The table below lists the volume per atom and band gap of 13 crystals that contain oxygen, as calculated with PBEsol in VASP.

| crystal | structure | volume per atom (Å³) | band gap (eV) |
|---|---|---|---|
| Cu3Si4O12 | Im-3 | 8.441 | 0.00 |
| Li3BiO4 | I-43m | 10.250 | 1.15 |
| Zr4TiO10 | I4/mmm | 10.519 | 1.46 |
| GeSnO4 | P2/c | 10.541 | 1.53 |
| PdO2 | rutile | 10.629 | 0.00 |
| Na2VOsO6 | R-3 | 10.641 | 0.00 |
| LiMnSnO4 | Pmc2_1 | 11.167 | 0.24 |
| TaNbO3 | Cm | 11.311 | 0.00 |
| HfAl2MoO8 | Cm | 11.892 | 1.56 |
| TaAsO4 | Pc | 12.717 | 2.63 |
| HfCuPbO4 | I4mm | 13.052 | 0.00 |
| Ag4SeSO8 | F222 | 13.989 | 0.49 |
| In2GeO2 | C2/c | 18.854 | 0.00 |

In2GeO2 shows the largest volume per atom in the table (18.854 Å³), while the smallest belongs to Cu3Si4O12 (8.441 Å³). In this table, the band gap and the volume per atom show no clear relation.